**Computed band gap and effective electron mass: crystals that contain strontium**

VASP calculations with LAK give the band gap and effective electron mass listed here for 9 crystals that contain strontium. Atomic positions and cells were first relaxed with PBEsol. The mean atomic mass is not a calculated result. It follows from the formula.

```
crystal,structure,mean atomic mass (u),band gap (eV),electron mass (mₑ)
SrSnS2,Pmm2,67.61,0.5,0.191
BaSr2Sn3O9,P-3m1,54.18,2.5,0.240
Sr2TiPbO6,I4/m,52.63,2.3,0.394
BaSrHfSnO6,I-4,61.81,5.2,0.403
SrMgHfTiO6,Pmmm,43.43,2.9,0.499
Sr2ZrHfO6,P4/mmm,54.09,4.2,0.531
BaSrTi2O6,Fm-3m,41.67,2.4,0.642
SrSc2TiO6,R32,32.14,2.5,1.177
Sr2HfTiO6,Pmm2,49.76,3.0,1.839
```

Crystals with a higher mean atomic mass mostly have a smaller effective electron mass. The trend fails for Sr2HfTiO6 against BaSrTi2O6. Mean atomic mass: 49.76 u and 41.67 u. Effective electron mass: 1.839 mₑ and 0.642 mₑ. So Sr2HfTiO6 has the higher mean atomic mass, yet its effective electron mass is larger. Sr2HfTiO6 has the largest effective electron mass in the table, 1.839 mₑ, and SrSnS2 the smallest, 0.191 mₑ. Averaged over the 3 crystals that contain tin, the effective electron mass is 0.278 mₑ. The remaining crystals average 0.847 mₑ.